**Table of formation energy, lattice parameter a and lattice parameter b for crystals of space group Pm that contain sulfur**

For 7 crystals of space group Pm that contain sulfur, formation energy, lattice parameter a and lattice parameter b were calculated with r2SCAN+D4 in the unnamed plane-wave code and are tabulated below. The mean atomic mass is not a calculated result but follows from the formula.

```
crystal        mean atomic mass (u)  formation energy (eV/atom)  a (Å)   b (Å)
Zn8TeSe3S4                    63.49                       -0.87  6.810  3.9369
Zn4Cd4TeSe3S4                 75.24                       -0.80  7.136  4.0850
Cd8TeSe3S4                    87.00                       -0.76  7.381  4.2682
In4Se3S                       91.03                       -0.69  6.908  3.9904
In4TeSe2S                     97.11                       -0.62  7.028  4.0663
Bi4SeS5                      107.52                       -0.48  6.996  4.0386
Bi4Se5S                      126.28                       -0.44  7.149  4.1269
```

The lattice parameter b and the lattice parameter a put the crystals in an identical order. Values of lattice parameter a run from 6.810 Å (Zn8TeSe3S4) up to 7.381 Å (Cd8TeSe3S4).